This table reports calculated lattice parameter a and minimum optical phonon frequency for 7 crystals of space group I4/mmm that contain phosphorus. The calculations were made with r2SCAN in the unnamed plane-wave code.

| crystal | a (Å) | min. optical phonon at Γ (cm⁻¹) |
|---|---|---|
| P2SeO2 | 3.44 | -454.39 |
| CaFe2P2 | 3.80 | 190.49 |
| CsRe2P2 | 3.81 | 61.77 |
| YNi2P2 | 3.86 | 135.54 |
| YAg2P2 | 3.92 | 42.58 |
| CaCu2P2 | 4.00 | -65.36 |
| CaPd2P2 | 4.14 | 68.17 |

In this table, the lattice parameter a and the minimum optical phonon frequency show no clear relation to each other. Of the crystals in the table, 3 contain calcium. Their mean lattice parameter a is 3.98 Å, compared with 3.76 Å for the remaining ones. Among these crystals, the lattice parameter a reaches its maximum of 4.14 Å for CaPd2P2 and its minimum of 3.44 Å for P2SeO2. In the table below, a negative phonon frequency stands for an imaginary frequency. I take any such value to mean that the structure is not stable in this form.